**Ionisation energy, electron affinity and minimum direct gap for single layers, as calculated**

For 6 single layers, the table gives the ionisation energy, electron affinity and minimum direct gap. These are calculated values, obtained with revTPSS in VASP 6.6.1. Before these calculations, the structures were relaxed with a different method, rev-vdW-DF2.

```
crystal  ionisation energy (eV)  electron affinity (eV)  minimum direct gap (eV)
BN                         5.82                    0.95                    4.865
WS2                        5.74                    3.85                    1.882
MoSe2                      5.39                    3.88                    1.514
GeC                        4.86                    2.62                    2.243
WMoTe4                     4.85                    3.72                    1.127
WTe2                       4.76                    3.63                    1.133
```

If we compare two crystals, the one with the higher ionisation energy will in most cases also have the larger minimum direct gap. One exception: WS2 has a higher ionisation energy than GeC (5.74 eV against 4.86 eV), while its minimum direct gap is smaller (1.882 eV against 2.243 eV). Of the crystals in the table, 3 contain tungsten. Their mean minimum direct gap is 1.381 eV, while that of the others is 2.874 eV.